Table of minimum direct gap, density and lattice parameter a for crystals of space group P4mm that contain oxygen

The table lists 12 crystals of space group P4mm that contain oxygen with their minimum direct gap, density and lattice parameter a. We calculate all values with rSCAN in VASP.

```
crystal     minimum direct gap (eV)  density (g/cm³)  a (Å)
Ba2TiSnO6                     3.420             6.61   5.72
ZrTiPb2O6                     3.330             7.90   5.63
HfPbO3                        3.074            10.22   4.11
Sr2ZrTiO6                     3.018             5.16   5.66
ZrSnPb2O6                     3.013             8.52   5.79
LiNbO3                        2.958             3.83   3.93
NaNbO3                        2.860             4.27   3.95
Ba2ZrTiO6                     2.851             6.09   5.76
BaTiO3                        2.633             5.94   3.98
ZrTiSn2O6                     2.629             5.75   5.55
Ba2SrTi3O9                    2.586             5.72   3.96
BaSrTi2O6                     2.562             5.59   3.95
```

The table shows a trend. The density is usually higher in crystals whose lattice parameter a is larger. An exception is Sr2ZrTiO6 against BaTiO3: Sr2ZrTiO6 has the larger lattice parameter a of the two (5.66 Å against 3.98 Å), yet its density of 5.16 g/cm³ is lower than that of BaTiO3 (5.94 g/cm³). Group the crystals. Those that contain zirconium (5 of them) average 5.68 Å in lattice parameter a. The remaining ones average 4.23 Å. A similar lattice parameter a does not mean a similar density. ZrTiPb2O6 has 5.63 Å and Sr2ZrTiO6 has 5.66 Å, but the density is 7.90 g/cm³ for ZrTiPb2O6 and 5.16 g/cm³ for Sr2ZrTiO6.

Keep in mind that calculations of this kind cannot tell us whether every crystal here can be made. Some are only known on paper.